**Table of change in volume per atom and maximum gap near the Fermi level for point defects in crystals that contain silicon**

For 9 point defects in crystals that contain silicon, the change in volume per atom and maximum gap near the Fermi level given here were calculated with PBEsol, using VASP.

```json
[
  {"crystal": "Si3N4", "crystal structure": "P6_3/m", "defect": "Ga-doped, cell of 28 atoms", "change in volume (%)": 2.2, "max. gap near the Fermi level (eV)": 4.124},
  {"crystal": "SiO2", "crystal structure": "P1", "defect": "6.25% N", "change in volume (%)": 0.8, "max. gap near the Fermi level (eV)": 4.109},
  {"crystal": "Ba2SiO4", "crystal structure": "Pnma", "defect": "Pb-doped, cell of 28 atoms", "change in volume (%)": 0.4, "max. gap near the Fermi level (eV)": 3.967},
  {"crystal": "Tl2SiF6", "crystal structure": "Fm-3m", "defect": "Pb-doped, cell of 36 atoms", "change in volume (%)": 2.9, "max. gap near the Fermi level (eV)": 3.931},
  {"crystal": "ZnSiO3", "crystal structure": "Imm2", "defect": "N-doped, cell of 30 atoms", "change in volume (%)": 0.6, "max. gap near the Fermi level (eV)": 1.669},
  {"crystal": "SiC", "crystal structure": "P6_3mc", "defect": "N-doped, −1.6% biaxial strain in the (0001) plane, cell of 32 atoms", "change in volume (%)": -0.3, "max. gap near the Fermi level (eV)": 1.644},
  {"crystal": "Si7SnC8", "crystal structure": "Cm", "defect": "P-doped, cell of 32 atoms", "change in volume (%)": 3.6, "max. gap near the Fermi level (eV)": 0.776},
  {"crystal": "SiGe", "crystal structure": "I-4m2", "defect": "Ga-doped, cell of 30 atoms", "change in volume (%)": 0.4, "max. gap near the Fermi level (eV)": 0.335},
  {"crystal": "CdCu2SiSe4", "crystal structure": "I-4", "defect": "12.5% Mn", "change in volume (%)": 1.3, "max. gap near the Fermi level (eV)": 0.281}
]
```

At 3.6 %, the change in volume per atom of P-doped Si7SnC8 is the largest listed here. The smallest value, -0.3 %, is that of N-doped SiC. For the crystals listed, the change in volume per atom and the maximum gap near the Fermi level appear to be unrelated in any clear way.